Band gaps for crystals of three elements: calculated values

For 10 crystals of three elements, the band gaps were calculated with LDA, using VASP, and are collected in the following table. The crystal structures had been relaxed with PBEsol before these calculations were made. The mean atomic mass is listed for reference. It follows from the formula and is not a result of the calculations.

```
crystal   structure  band gap (eV)  mean atomic mass (u)
Cd5Te4Se        R3m           0.26                115.14
Cr2NiS4        C2/m           0.00                 41.56
TiNbSe4        R-3m           0.00                 76.11
InAgO          C2/m           0.00                 79.56
KNbO3           R3m           2.07                 36.00
ZrHf3N4        C2/m           0.00                 85.34
Sc2InN3      P2_1/m           1.14                 41.13
ScGaN2         P3m1           2.19                 35.67
Mn3Zn4Ag       Cmmm           0.00                 66.78
Sc3Al2N5       Immm           0.47                 25.89
```

The band gap and the mean atomic mass broadly run in opposite directions: the crystals with a larger band gap mostly have a lower mean atomic mass. Against this tendency, Cd5Te4Se has a larger band gap than Cr2NiS4 (0.26 eV against 0.00 eV) and still a higher mean atomic mass (115.14 u against 41.56 u). The tendency is also broken by KNbO3 and Sc3Al2N5. Although a larger band gap is found for KNbO3 (2.07 eV, compared with 0.47 eV for Sc3Al2N5), its mean atomic mass, 36.00 u, is higher than the 25.89 u of Sc3Al2N5. Averaged over the 3 crystals that contain scandium, the band gap comes to 1.27 eV. The other crystals give a mean of 0.33 eV.